### Mean nearest-neighbour distance and net spin moment per atom in a set of single layers that contain tellurium

All 7 single layers that contain tellurium in the table were run with PBE+D3(BJ) in the unnamed code, and the columns give mean nearest-neighbour distance and net spin moment per atom.

| crystal | mean nearest-neighbour distance (Å) | net moment per atom (μB) |
|---|---|---|
| LaTbTe6 | 3.138 | 0.8 |
| MnBi2Te4 | 2.967 | 0.7 |
| Cr2SiGeTe6 | 2.556 | 0.6 |
| LaNdTe6 | 3.154 | 0.4 |
| TiVTe4 | 2.720 | 0.2 |
| V4Te6SeS | 2.533 | 0.2 |
| LaCeTe6 | 3.167 | 0.1 |

In this table, net spin moment per atom and mean nearest-neighbour distance don't appear to be related in any clear way. The largest net spin moment per atom in the table belongs to LaTbTe6 at 0.8 μB, and the smallest to LaCeTe6 at 0.1 μB.